## Density, formation energy and volume per atom computed for crystals of two elements

For 12 crystals of two elements, the density, formation energy and volume per atom were calculated with PBEsol in VASP and are given in the table. Values of the mean atomic mass derive from the formula rather than from the calculations.

| crystal | mean atomic mass (u) | density (g/cm³) | formation energy (eV/atom) | volume per atom (Å³) |
|---|---|---|---|---|
| Cd7Sn (P4/mmm) | 113.20 | 8.638 | 0.0296 | 21.761 |
| Mg3Al5 (P2/m) | 25.98 | 2.365 | 0.0194 | 18.242 |
| SiGe7 (Amm2) | 67.06 | 4.972 | 0.0048 | 22.397 |
| Al9Pt2 (P2_1/c) | 57.55 | 5.863 | −0.4836 | 16.298 |
| Zr3Bi (P6_3/mmc) | 120.66 | 9.016 | −0.2528 | 22.224 |
| BaIn2 (Imma) | 122.32 | 6.525 | −0.5453 | 31.129 |
| BaAu5 (P6/mmm) | 187.03 | 14.456 | −0.4385 | 21.483 |
| Ge11Pb (P3m1) | 83.84 | 5.693 | 0.0955 | 24.455 |
| SrAs (P-62m) | 81.27 | 4.505 | −1.0780 | 29.955 |
| Pd5Ge2 (R-3m) | 96.77 | 10.697 | −0.4288 | 15.021 |
| LuOs2 (P6_3/mmc) | 185.14 | 18.054 | −0.3440 | 17.029 |
| InBi (P2/m) | 161.90 | 9.232 | 0.0241 | 29.120 |

The density mostly increases along with the mean atomic mass. This does not hold for BaIn2 and Pd5Ge2. The mean atomic mass of BaIn2 is higher, 122.32 u against 96.77 u, while its density is lower, 6.525 g/cm³ against 10.697 g/cm³. A volume per atom of 31.129 Å³ is found for BaIn2, compared with 15.021 Å³ for Pd5Ge2. This difference outweighs the higher mean atomic mass of BaIn2, and so BaIn2 is the less dense of the two. The highest density in the table is found for LuOs2 (18.054 g/cm³), the lowest for Mg3Al5 (2.365 g/cm³).